## Data on band gap and electron affinity for films that contain magnesium

The table lists band gap and electron affinity for 10 films that contain magnesium, calculated with LAK in VASP. The calculations used structures previously relaxed with PBE.

```
crystal          crystal structure                    film  band gap (eV)  electron affinity (eV)
MgSiN2(010)                 Pna2_1                   9.7 Å          3.414                     2.3
MgCdS2(11-20)                 P3m1                   8.2 Å          3.145                     3.6
MgSn2O3(010)                P2_1/m                   8.0 Å          1.748                     3.1
Mg2TiSiO6(0001)                  –  9 Å, Si at the surface          4.014                     3.7
LiMgP(10-10)                 P-62m                  17.0 Å          0.988                     3.0
MgV2O6(010)                   C2/m                   6.9 Å          3.222                     4.7
CaMgF4(010)                   Cmmm                  10.7 Å          6.128                     2.4
MgTiO3(0001)                     –  9 Å, Ti at the surface          2.724                     1.9
Mg2TiGeO6(0001)                  –  9 Å, Ge at the surface          3.946                     3.7
Mg2AsI(11-20)                  R3m                   8.8 Å          1.877                     3.4
```

The data give no consistent trend of band gap with electron affinity. Across the table, the band gap ranges from 0.988 eV for LiMgP(10-10) to 6.128 eV for CaMgF4(010).